The table below lists the density of states near the Fermi level and substitution energy of 8 nitrogen-doped crystals, all calculated with PBE+D3(BJ) in VASP 6.6.1.

```
crystal,crystal structure,defect,DOS within 0.4 eV of the Fermi level (states/eV per atom),substitution energy (eV)
TiReMo2S8,Pmm2,"N-doped, cell of 24 atoms",0.45,1.74
TaWSe2S2,P-6m2,"N-doped, cell of 24 atoms",0.43,1.97
TaPtSeS3,P3m1,"N-doped, cell of 24 atoms",0.36,3.10
LiO8,C2/m,"N-doped, cell of 36 atoms",0.28,0.06
PtSnSe4,P-3m1,"N-doped, cell of 24 atoms",0.25,3.68
TiMoSe2S2,P-6m2,"N-doped, cell of 24 atoms",0.25,1.43
PtSnSe3S,P3m1,"N-doped, cell of 24 atoms",0.18,2.42
HfTiSe2S2,Pm,"N-doped, cell of 24 atoms",0.18,0.95
```

Of all crystals in the table, N-doped PtSnSe4 has the highest substitution energy (3.68 eV) and N-doped LiO8 the lowest substitution energy (0.06 eV). We see no clear connection between the density of states near the Fermi level and the substitution energy here. Averaged over the 3 crystals that contain platinum, the substitution energy is 3.07 eV. For the rest it is 1.23 eV. For the defect energies, atoms are exchanged with the pure elements, and the defects carry no charge.